Calculated density and volume per atom of elemental crystals

Calculated density and volume per atom (method r2SCAN+rVV10, code VASP 6.6.1) are tabulated for 8 elemental crystals.

| crystal | structure | density (g/cm³) | volume per atom (Å³) |
|---|---|---|---|
| Ru | bcc | 12.1 | 13.9 |
| Sn | P6_3/mmc | 5.7 | 34.9 |
| Si | diamond | 2.3 | 20.0 |
| Nb | bcc | 8.6 | 17.9 |
| Os | bcc | 21.8 | 14.5 |
| Ca | Pm-3m | 1.6 | 41.9 |
| Sr | fcc | 2.6 | 56.3 |
| Ge | Cmcm | 6.6 | 18.4 |

The largest volume per atom belongs to Sr and the smallest volume per atom to Ru. Density and volume per atom mostly move in opposite directions in this set. The trend does not hold for Sn compared with Si. With a density of 5.7 g/cm³ against 2.3 g/cm³, Sn still has the larger volume per atom, 34.9 Å³ against 20.0 Å³. Mean atomic mass: 119 u for Sn, 28 u for Si. This difference is large enough that Sn is denser even though its volume per atom is larger.